This table covers 8 crystals of three elements. Its columns hold the c-axis Drude plasma energy and Fermi velocity, which we obtain from PBEsol calculations in VASP 6.6.1.

<table>
<tr><th>crystal</th><th>c-axis Drude plasma energy (eV)</th><th>mean Fermi velocity (×10⁵ m/s)</th></tr>
<tr><td>NbCo2Ni (P4/mmm)</td><td>3.585</td><td>2.42</td></tr>
<tr><td>Ti2AlN (R-3m)</td><td>3.695</td><td>3.27</td></tr>
<tr><td>RuWC (R3m)</td><td>2.539</td><td>3.40</td></tr>
<tr><td>CoCuAg (P3m1)</td><td>6.577</td><td>3.68</td></tr>
<tr><td>La2CCl (R-3m)</td><td>2.002</td><td>4.98</td></tr>
<tr><td>NbWMo (I4mm)</td><td>6.745</td><td>8.22</td></tr>
<tr><td>Al2CuAg (P4/mmm)</td><td>8.655</td><td>8.87</td></tr>
<tr><td>InCuAg2 (I-4m2)</td><td>8.662</td><td>12.19</td></tr>
</table>

The c-axis Drude plasma energy ranges from 2.002 eV for La2CCl to 8.662 eV for InCuAg2. The Fermi velocity and the c-axis Drude plasma energy mostly go up together in this table. Compare La2CCl and Ti2AlN. The Fermi velocity of La2CCl is higher, 4.98 ×10⁵ m/s against 3.27 ×10⁵ m/s, but its c-axis Drude plasma energy is lower: 2.002 eV against 3.695 eV. On average, the c-axis Drude plasma energy is 7.965 eV for the 3 crystals that contain copper and 3.713 eV for the others.